**Comparison of effective hole mass and effective electron mass across crystals of three elements**

The table below lists the effective hole mass and effective electron mass of 17 crystals of three elements, as calculated with r2SCAN+D3(BJ) in VASP 6.6.1. The mean atomic mass is not a result of the calculations but follows directly from the chemical formula.

| crystal | hole mass (mₑ) | electron mass (mₑ) | mean atomic mass (u) |
|---|---|---|---|
| H8C16S3 (P2_12_12_1) | 4.540 | 4.002 | 10.98 |
| InB6N7 (Fmm2) | 1.179 | 0.502 | 19.84 |
| ZrIN (Pmmn) | 0.406 | 0.449 | 77.38 |
| Al3Ga2As5 (I-4m2) | 0.216 | 0.161 | 59.50 |
| GaIn7Se8 (Cm) | 0.226 | 0.120 | 94.08 |
| Ga2SeS (Cm) | 0.362 | 0.324 | 62.62 |
| AlB3As4 (Imm2) | 0.496 | 0.214 | 44.89 |
| AlGaO3 (R3m) | 0.903 | 0.335 | 28.94 |
| MoTeSe (R3m) | 1.054 | 0.591 | 100.84 |
| H8Se3C16 (P2_12_12_1) | 3.814 | 3.081 | 16.19 |
| Ga3InS4 (Cm) | 0.431 | 0.214 | 56.53 |
| B6PN5 (P-6m2) | 0.084 | 0.086 | 13.82 |
| MoTeS (R3m) | 0.895 | 0.618 | 85.20 |
| Hf2TiS6 (C2/m) | 0.691 | 0.740 | 66.36 |
| BiSb5Te9 (Cm) | 0.096 | 0.115 | 131.08 |
| In3Se2S (Cm) | 0.274 | 0.139 | 89.08 |
| GeSeS (Pc) | 0.547 | 0.630 | 61.22 |

The effective electron mass and the effective hole mass are seen to rise together in most cases, so that crystals with a larger effective electron mass tend to show a larger effective hole mass. The trend does not hold for Hf2TiS6 and InB6N7: although Hf2TiS6 has the larger effective electron mass of the two (0.740 mₑ against 0.502 mₑ), its effective hole mass of 0.691 mₑ is smaller than the 1.179 mₑ of InB6N7. At one end of the range lies H8C16S3, whose effective hole mass of 4.540 mₑ is the largest in the table. At the other end lies B6PN5, with 0.084 mₑ.